### The band gap and effective electron mass of crystals of three elements from calculation

For 10 crystals of three elements, the band gap and effective electron mass were computed with VASP 6.6.1 using MS2. The values are collected in the table below. Before these calculations, all structures were relaxed with PBEsol. Unlike the other columns, the mean atomic mass requires no calculation, since it is fixed by the formula.

```
crystal  structure  band gap (eV)  electron mass (mₑ)  mean atomic mass (u)
CaFe2O4   I4_1/amd          1.188                2.43                  30.8
MgCO3         R-3c          5.598                1.20                  16.9
BPC2          Pmm2          0.580                0.49                  16.5
YGaN2     I4_1/amd          1.866                0.41                  46.7
MoTe2O9       Cmmm          0.575                0.36                  41.3
YAlN2     I4_1/amd          1.350                0.34                  36.0
B2PN         P-4m2          0.784                0.30                  16.7
Mg2TeS         R3m          2.034                0.27                  52.1
NaTlO2        R-3m          0.766                0.23                  64.8
YInN2     I4_1/amd          1.399                0.18                  57.9
```

At the upper end of the effective electron mass values stands CaFe2O4 with 2.43 mₑ. The lower end is held by YInN2, with 0.18 mₑ. The table shows a general tendency for the effective electron mass to decrease with increasing mean atomic mass, even if individual crystals depart from it. Counter to this trend, the mean atomic mass of YGaN2 (46.7 u) is higher than that of B2PN (16.7 u), and yet the effective electron mass of YGaN2 (0.41 mₑ) is larger than that of B2PN (0.30 mₑ).